**Crystals that contain nitrogen: calculated band gap, effective electron mass and effective hole mass**

Using WC in FLEUR, we calculate the band gap, effective electron mass and effective hole mass for each of 8 crystals that contain nitrogen. The table shows the values. The crystal structures come from an earlier relaxation with PBEsol.

| crystal | structure | band gap (eV) | electron mass (mₑ) | hole mass (mₑ) |
|---|---|---|---|---|
| GaBPN | P3m1 | 0.44 | 0.234 | 0.396 |
| YScAlInN4 | Cm | 1.25 | 0.471 | 0.407 |
| YAlN2 | R-3m | 0.60 | 0.310 | 0.452 |
| Hf3N4 | I-43d | 1.03 | 0.344 | 0.599 |
| AlN | wurtzite | 4.11 | 0.300 | 0.659 |
| YScGa2N4 | R-3m | 1.29 | 0.439 | 0.672 |
| Al2GaN3 | I4/mmm | 2.54 | 0.465 | 0.695 |
| YAlInN3 | P3m1 | 1.53 | 0.432 | 0.717 |

Of all entries, AlN shows the largest band gap (4.11 eV) and GaBPN the smallest band gap (0.44 eV). As a tendency, the table pairs a larger effective hole mass with a larger band gap. The tendency does not hold for YAlInN3 and AlN. Although YAlInN3 has the larger effective hole mass of the two, 0.717 mₑ against 0.659 mₑ, its band gap of 1.53 eV is smaller than the 4.11 eV of AlN. Averaged over the 5 crystals that contain aluminium, the band gap is 2.01 eV, against 0.92 eV for the remaining crystals.

Band gaps from WC are usually smaller than measured ones.